### Table of formation energy, mean nearest-neighbour distance and density for crystals that contain silicon

This table covers formation energy, mean nearest-neighbour distance and density for 14 crystals that contain silicon. The numbers come from calculations. They were run in SIESTA 5.4.2 with WC.

| crystal | formation energy (eV/atom) | mean nearest-neighbour distance (Å) | density (g/cm³) |
|---|---|---|---|
| ZrHfSi2 (P2_1/m) | -0.9582 | 2.586 | 7.91 |
| Co3Pt2Si10 (I4/mmm) | -0.5146 | 2.338 | 6.72 |
| NiRuSi4 (R-3m) | -0.3635 | 2.363 | 5.33 |
| Zr3Hf5Si8 (Pm) | -0.9431 | 2.583 | 8.48 |
| ZrVSi2 (P2_1/m) | -0.6411 | 2.506 | 5.37 |
| ZnIn6SiN8 (Pm) | -0.2806 | 2.037 | 6.32 |
| ZrSiC2 (P6_3mc) | -0.0147 | 1.982 | 4.47 |
| Hf2SiC (Imm2) | -0.3638 | 2.241 | 11.48 |
| TiSiC2 (P3m1) | -0.1411 | 1.926 | 3.55 |
| HfTiSiGeO8 (I-4m2) | -2.8902 | 1.754 | 5.91 |
| Ti4Si3Ge (P2/m) | -0.5795 | 2.607 | 4.91 |
| TiVMoSi6 (P2) | -0.5895 | 2.505 | 5.05 |
| NaGaSi (P4/nmm) | -0.0585 | 2.765 | 3.20 |
| Si9Sn (R3m) | 0.0682 | 2.379 | 2.86 |

The top value of the density belongs to Hf2SiC: 11.48 g/cm³. The bottom value belongs to Si9Sn: 2.86 g/cm³. A higher density mostly goes with a lower formation energy. The link is not strict. Not every pair fits. Hf2SiC has the higher density, 11.48 g/cm³ compared with 5.91 g/cm³ for HfTiSiGeO8. Its formation energy, -0.3638 eV/atom, is higher than the -2.8902 eV/atom of HfTiSiGeO8. ZnIn6SiN8 and Ti4Si3Ge likewise go against the tendency. The density of ZnIn6SiN8 is 6.32 g/cm³, and that of Ti4Si3Ge is 4.91 g/cm³. The higher density belongs to ZnIn6SiN8. Even so, ZnIn6SiN8 has the higher formation energy. Its value is -0.2806 eV/atom, compared with -0.5795 eV/atom for Ti4Si3Ge. The mean density is 8.45 g/cm³ for the 4 crystals that contain hafnium. It is 4.78 g/cm³ for the remaining ones.